The table below lists the transverse speed of sound, heat capacity at 300 K, Young's modulus and entropy at 298 K of 12 crystals of space group P-43m, calculated with PET-OMAD-S in UPET.

<table>
<tr><th>crystal</th><th>transverse speed of sound (km/s)</th><th>isobaric heat capacity at 300 K (J/(K·mol of atoms))</th><th>Young's modulus (GPa)</th><th>entropy at 298 K (J/(K·mol of atoms))</th></tr>
<tr><td>Ge5C3</td><td>3.9</td><td>19.2</td><td>214</td><td>19.5</td></tr>
<tr><td>Al4PN3</td><td>4.9</td><td>17.6</td><td>187</td><td>13.9</td></tr>
<tr><td>GaB3As4</td><td>3.8</td><td>19.5</td><td>186</td><td>20.8</td></tr>
<tr><td>ZrHf3Ni4Sn4</td><td>2.6</td><td>23.9</td><td>178</td><td>33.3</td></tr>
<tr><td>Al4As3P</td><td>3.3</td><td>21.9</td><td>95</td><td>26.5</td></tr>
<tr><td>In4AsN3</td><td>2.3</td><td>21.3</td><td>92</td><td>27.7</td></tr>
<tr><td>Zn4S3O</td><td>2.7</td><td>22.2</td><td>91</td><td>28.1</td></tr>
<tr><td>Zn4SO3</td><td>2.5</td><td>21.1</td><td>90</td><td>24.8</td></tr>
<tr><td>Zn4SeO3</td><td>2.2</td><td>21.6</td><td>76</td><td>27.1</td></tr>
<tr><td>Zn4TeO3</td><td>2.0</td><td>22.2</td><td>68</td><td>29.1</td></tr>
<tr><td>Cd4Te3Se</td><td>1.5</td><td>24.3</td><td>36</td><td>46.8</td></tr>
<tr><td>Na5Li3Te4</td><td>1.7</td><td>24.6</td><td>24</td><td>38.8</td></tr>
</table>

Values of the entropy at 298 K extend from 46.8 J/(K·mol of atoms) in the case of Cd4Te3Se to 13.9 J/(K·mol of atoms) in the case of Al4PN3. There is a general tendency for the heat capacity at 300 K to be higher when the entropy at 298 K is higher. Against this tendency, the heat capacity at 300 K of In4AsN3 is lower than that of Al4As3P, 21.3 J/(K·mol of atoms) as opposed to 21.9 J/(K·mol of atoms), even though In4AsN3 has the higher entropy at 298 K of the two (27.7 J/(K·mol of atoms) as opposed to 26.5 J/(K·mol of atoms)). In the series Zn4SO3 24.8 J/(K·mol of atoms), Zn4SeO3 27.1 J/(K·mol of atoms), Zn4TeO3 29.1 J/(K·mol of atoms), where one element is replaced by the next one down in the same group, the entropy at 298 K rises at each step.